Calculated with r2SCAN in the unnamed code: formation energy, lattice parameter a and density of 7 crystals of the Cu3Au type that contain lanthanum.

| crystal | formation energy (eV/atom) | a (Å) | density (g/cm³) |
|---|---|---|---|
| AcLa3 | 0.0147 | 5.3891 | 6.830 |
| LaPd3 | -0.8310 | 4.2011 | 10.261 |
| La3Pb | -0.4960 | 5.0813 | 7.897 |
| La3In | -0.3884 | 5.0736 | 6.758 |
| LaGa3 | -0.4673 | 4.4493 | 6.562 |
| Ac3La | 0.0146 | 5.5992 | 7.757 |
| La3Tl | -0.3194 | 5.0688 | 7.919 |

Mostly, the lattice parameter a is larger in crystals whose formation energy is higher. The tendency does not always hold. For La3Tl, the formation energy is higher than for La3Pb (-0.3194 eV/atom against -0.4960 eV/atom), and still its lattice parameter a is smaller (5.0688 Å against 5.0813 Å). The lattice parameter a ranges from 4.2011 Å for LaPd3 to 5.5992 Å for Ac3La.